**Crystals that contain zinc: volume per atom and Fermi velocity**

The volume per atom and Fermi velocity below are computed values. We got them with r2SCAN in VASP 6.6.1, for 6 crystals that contain zinc.

| crystal | structure | volume per atom (Å³) | mean Fermi velocity (×10⁵ m/s) |
|---|---|---|---|
| HfZnSb | half-Heusler | 24.0 | 3.1 |
| ZnRu2Ge | P4/mmm | 13.5 | 3.8 |
| ZnTe | rock salt | 23.6 | 6.2 |
| Zn3Ni | Cu3Au type | 12.6 | 9.6 |
| ZnPtSi | half-Heusler | 16.3 | 10.6 |
| ZnAgH2 | P4/mmm | 11.5 | 11.5 |

The Fermi velocity and the volume per atom mostly pull in opposite directions. The crystals with the higher Fermi velocity tend to have the smaller volume per atom. The trend isn't perfect. Compare ZnTe with ZnRu2Ge. Fermi velocity: 6.2 ×10⁵ m/s and 3.8 ×10⁵ m/s. Volume per atom: 23.6 Å³ and 13.5 Å³. So ZnTe has the higher Fermi velocity, but its volume per atom is larger.